In the following table, 8 crystals of space group Pmc2_1 that contain silicon are compared by their lattice parameter a, density of states near the Fermi level and density. These values come from calculations with PBE in the unnamed code. Unlike the other columns, the mean atomic mass was not calculated in the runs but simply worked out from the formula.

| crystal | a (Å) | DOS within 0.2 eV of the Fermi level (states/eV per atom) | mean atomic mass (u) | density (g/cm³) |
|---|---|---|---|---|
| NiPtSi2 | 3.47 | 0.25 | 77 | 9.34 |
| Pd2SiGe | 3.54 | 0.25 | 78 | 8.22 |
| HfNbSi2 | 3.77 | 0.47 | 82 | 8.33 |
| ZrHfSi2 | 3.80 | 0.24 | 81 | 7.75 |
| TiWSi2 | 3.96 | 0.72 | 72 | 8.23 |
| ZrWSi2 | 3.99 | 0.68 | 83 | 8.64 |
| HfWSi2 | 4.04 | 0.60 | 105 | 11.06 |
| TiPt2Si | 4.52 | 0.59 | 117 | 12.46 |

The largest lattice parameter a is found for TiPt2Si and the smallest for NiPtSi2, with values of 4.52 Å and 3.47 Å. There is a general tendency for the mean atomic mass and the lattice parameter a to rise together, so a higher mean atomic mass usually comes with a larger lattice parameter a.

Pd2SiGe departs from this tendency: its mean atomic mass is higher than that of TiWSi2 (78 u against 72 u), yet its lattice parameter a is smaller (3.54 Å against 3.96 Å). For TiWSi2 3.96 Å, ZrWSi2 3.99 Å, HfWSi2 4.04 Å, where only one element is replaced by the next one down its group, the lattice parameter a goes up with each step.